# A comparison of crystals that contain boron by densities of states near the Fermi level

My calculations with PBE in GPAW with local orbitals gave the densities of states near the Fermi level of the 11 crystals that contain boron shown in the table. I added the mean atomic mass for comparison. It is taken from the formula and is not an output of the calculations.

```
crystal	structure	DOS within 0.2 eV of the Fermi level (states/eV per atom)	mean atomic mass (u)
Be2B	antifluorite	0.24	9.61
KB2C6	Amm2	0.23	14.75
RbB2C6	Amm2	0.23	19.91
B2AsN	C2/m	0.14	27.64
Mn4AlGaB4	C2/m	0.55	35.97
InB3Sb4	Pmm2	0.17	79.29
GaBSb2	Cm	0.38	81.01
In3BSb4	Pm	0.10	105.29
GaBBi2	P3m1	0.22	124.62
ScNbIr6B	F-43m	0.41	144.67
ScTaIr6B	F-43m	0.38	154.45
```

Comparing the density of states near the Fermi level with the mean atomic mass, I did not see a consistent pattern in these crystals. I found the highest density of states near the Fermi level for Mn4AlGaB4, at 0.55 states/eV per atom, while the lowest belongs to In3BSb4, at 0.10 states/eV per atom. Averaged over the 3 crystals that contain gallium, the density of states near the Fermi level is 0.38 states/eV per atom. For the remaining crystals the average is 0.24 states/eV per atom.

Not all of these crystals are necessarily possible to make, and calculations like mine cannot show which are. Some exist only on paper.